**Elastic constant C12 and density for crystals of four elements: calculated values**

The table below gives the elastic constant C12 and density of 8 crystals of four elements, as calculated with PET-OMat-S+D3(BJ) in UPET. Unlike the other columns, the mean atomic mass follows from the formula and not from the calculations.

| crystal | structure | C12 (GPa) | density (g/cm³) | mean atomic mass (u) |
|---|---|---|---|---|
| Cs2SnPbBr6 | P4/m | 17.8 | 4.5 | 107 |
| Ga4TeSe2S | P3m1 | 23.2 | 5.0 | 75 |
| GeSn3Se6S2 | P-3m1 | 33.2 | 5.6 | 81 |
| TiSnSe2S2 | P3m1 | 34.5 | 4.9 | 65 |
| Zn4P2IBr | P3m1 | 42.1 | 4.5 | 66 |
| Al2GaInN4 | P4/mmm | 44.8 | 6.2 | 37 |
| Be3HgSeS3 | P3m1 | 47.5 | 4.9 | 50 |
| Na2MoSnO6 | R-3 | 91.1 | 5.0 | 36 |

A tendency can be seen for the elastic constant C12 to be lower where the mean atomic mass is higher. This does not hold for GeSn3Se6S2 and Ga4TeSe2S. The mean atomic mass of GeSn3Se6S2 is higher (81 u against 75 u), but its elastic constant C12 is higher, at 33.2 GPa against 23.2 GPa. Whether all of these crystals can actually be made is not shown by such calculations, and some exist only on paper.